Cadmium vacancies: maximum gap near the Fermi level, maximum atomic spin moment and outward shift of the neighbours

This file covers 11 cadmium vacancies. Their maximum gap near the Fermi level, maximum atomic spin moment and outward shift of the neighbours are results of calculations with PBEsol in VASP, not measured values.

\begin{tabular}{lrrrrr}
\hline
crystal & crystal structure & defect & max. gap near the Fermi level (eV) & max. spin moment of an atom (μB) & mean outward shift of neighbours (Å) \\
\hline
MnCd4S5 & R3m & Cd vacancy (site 1 of 4), cell of 29 atoms & 0.29 & 3.930 & -0.06 \\
MgZnCd2O4 & Pm & Cd vacancy (site 1 of 2), cell of 31 atoms & 0.74 & 0.230 & 0.20 \\
In2CdO4 & spinel & Cd vacancy, cell of 27 atoms & 0.99 & 0.376 & 0.11 \\
AlInCdO4 & Cm & Cd vacancy, −1.6\% biaxial strain in the (11-20) plane, cell of 27 atoms & 1.35 & 0.327 & -0.01 \\
ScInCdO4 & R3m & Cd vacancy, cell of 27 atoms & 1.47 & 0.377 & 0.13 \\
Ga2CdO4 & spinel & Cd vacancy, cell of 27 atoms & 1.56 & 0.376 & 0.04 \\
TiCd2SnO6 & R3 & Cd vacancy (site 1 of 2), cell of 39 atoms & 2.27 & 0.153 & 0.10 \\
Al2CdS4 & I-4 & Cd vacancy, cell of 34 atoms & 2.50 & 0.229 & -0.22 \\
Mg3CdS4 & R3m & Cd vacancy, −1.5\% biaxial strain in the (111) plane, cell of 31 atoms & 2.54 & 0.244 & -0.08 \\
Rb2CdCl4 & I4/mmm & Cd vacancy, cell of 34 atoms & 3.42 & 0.187 & 0.04 \\
CdCl2 & – & Cd vacancy, sheet, cell of 35 atoms & 3.98 & 0.147 & 0.15 \\
\hline
\end{tabular}

As a tendency, the maximum gap near the Fermi level is smaller for crystals whose maximum atomic spin moment is larger. One case that departs from this is the Cd vacancy in Ga2CdO4, whose maximum atomic spin moment of 0.376 μB exceeds the 0.230 μB of the Cd vacancy in MgZnCd2O4, while its maximum gap near the Fermi level of 1.56 eV is larger than the 0.74 eV of the Cd vacancy in MgZnCd2O4.

Separating the 3 crystals that contain sulfur from the others gives mean values of the maximum atomic spin moment of 1.468 μB and 0.272 μB, respectively. The Cd vacancy in MnCd4S5 shows the largest maximum atomic spin moment in the set, 3.930 μB, while the Cd vacancy in CdCl2 shows the smallest, 0.147 μB. Although their maximum atomic spin moment is almost equal, 0.230 μB for the Cd vacancy in MgZnCd2O4 and 0.229 μB for the Cd vacancy in Al2CdS4, the maximum gap near the Fermi level differs markedly: 0.74 eV against 2.50 eV.